The table below lists minimum direct gaps for 8 crystals that contain oxygen, calculated with BLYP in SIESTA 5.4.2. The crystal structures had been relaxed beforehand with a different method, r2SCAN. Unlike the other columns, the mean atomic mass was not calculated but derived from the formula.

```
crystal    structure  minimum direct gap (eV)  mean atomic mass (u)
Mg4Zn3O7         R3m                      2.6                 28.95
CaMoO4        I4_1/a                      3.3                 33.34
TaVO5           Pnma                      2.2                 44.56
In2O3           Pbcn                      1.0                 55.53
TaInO4          P2/c                      3.8                 59.96
Ba2TaGaO6      Fm-3m                      4.0                 62.13
SrSn2PbO6      P-6m2                      2.6                 62.82
Ba2Bi2O5      P2_1/c                      2.1                 85.85
```

- Of all entries, Ba2TaGaO6 has the largest minimum direct gap (4.0 eV) and In2O3 the smallest (1.0 eV).
- In this table the mean atomic mass and the minimum direct gap show no clear relation.
- The mean atomic mass of Ba2TaGaO6 is 62.13 u and that of SrSn2PbO6 is 62.82 u, almost equal. Their minimum direct gap, however, differs clearly: 4.0 eV against 2.6 eV.